For 9 crystals that contain barium, the longitudinal speed of sound and elastic constant C11 were calculated with SevenNet-0 in SevenNet 0.13.0 and are given in the table.

```
crystal            structure  longitudinal speed of sound (km/s)  C11 (GPa)
Ba2TiPbO6              Fm-3m                                5.38      201.1
Ba3Sn2O7              I4/mmm                                5.27      192.0
CsBaH3      cubic perovskite                                2.77       25.7
Ba2RuSnO6             P4/mmm                                5.76      219.2
BaHfAl2O6             P4/mmm                                6.77      304.0
BaHfSO2               P4/mmm                                5.80      267.9
Ba2Sn3PbO9            P4/mmm                                5.71      250.8
BaTaO3      cubic perovskite                                5.65      312.5
BaNaHfNbO6             F-43m                                6.62      330.5
```

The elastic constant C11 ranges from 25.7 GPa for CsBaH3 to 330.5 GPa for BaNaHfNbO6. As a tendency, the elastic constant C11 increases with the longitudinal speed of sound.

Ba2RuSnO6 has a higher longitudinal speed of sound than BaTaO3, 5.76 km/s against 5.65 km/s. Its elastic constant C11 is nevertheless lower, 219.2 GPa against 312.5 GPa. Crystals that contain hafnium, 3 in number, have a mean elastic constant C11 of 300.8 GPa, while the rest average 200.2 GPa.